Let's look at 6 crystals of four elements. We use VASP 6.6.1 with PBE+U to calculate their formation energy, net spin moment per atom and volume per atom, and the table sums them up. The mean atomic mass in the table doesn't come from the calculations. We get it straight from the formula. These calculations do not tell us whether all of these crystals can be made, and some of them exist only on paper.

| crystal | mean atomic mass (u) | formation energy (eV/atom) | net moment per atom (μB) | volume per atom (Å³) |
|---|---|---|---|---|
| Gd3Pd2Pt5As4 (C2/m) | 139.98 | -0.876 | 0.000 | 18.7 |
| Mn2SnPb2O8 (C2) | 59.31 | -1.481 | 0.308 | 16.6 |
| Rb2BaV4O12 (P4/mmm) | 37.05 | -2.561 | 0.000 | 20.3 |
| Ca2Fe2CuO5 (Cmmm) | 33.54 | -2.068 | 0.000 | 12.7 |
| Li2CrPdO4 (C2/m) | 29.54 | -1.836 | 0.121 | 9.8 |
| LiCrCO4 (Pnma) | 19.28 | -2.178 | 0.429 | 9.7 |

When the net spin moment per atom goes up, the volume per atom mostly goes down. Compare Mn2SnPb2O8 with Ca2Fe2CuO5. With 0.308 μB against 0.000 μB, Mn2SnPb2O8 has the larger net spin moment per atom, yet its volume per atom of 16.6 Å³ comes out larger than the 12.7 Å³ we find for Ca2Fe2CuO5.